### Calculated densities of states near the Fermi level of crystals of space group I4/mmm

For 6 crystals of space group I4/mmm, the densities of states near the Fermi level were calculated with optPBE-vdW in VASP and are given below. Geometries were taken from a prior relaxation with r2SCAN. The mean atomic mass is not a result of the calculations. It follows from the formula.

| crystal | mean atomic mass (u) | DOS within 0.2 eV of the Fermi level (states/eV per atom) |
|---|---|---|
| Nb5W2 | 118.9 | 1.0 |
| WMo8 | 105.7 | 0.6 |
| GaNi7P2 | 54.3 | 0.5 |
| Nb4N3 | 59.1 | 0.4 |
| BaAg2Ge2 | 99.7 | 0.4 |
| Al3Cu4 | 47.9 | 0.2 |

Crystals with a higher density of states near the Fermi level tend to have a higher mean atomic mass as well. Compare GaNi7P2 and BaAg2Ge2: density of states near the Fermi level 0.5 states/eV per atom and 0.4 states/eV per atom, mean atomic mass 54.3 u and 99.7 u. Despite the higher density of states near the Fermi level, GaNi7P2 has the lower mean atomic mass. In the table, Al3Cu4 has the lowest density of states near the Fermi level, 0.2 states/eV per atom, and Nb5W2 the highest, 1.0 states/eV per atom.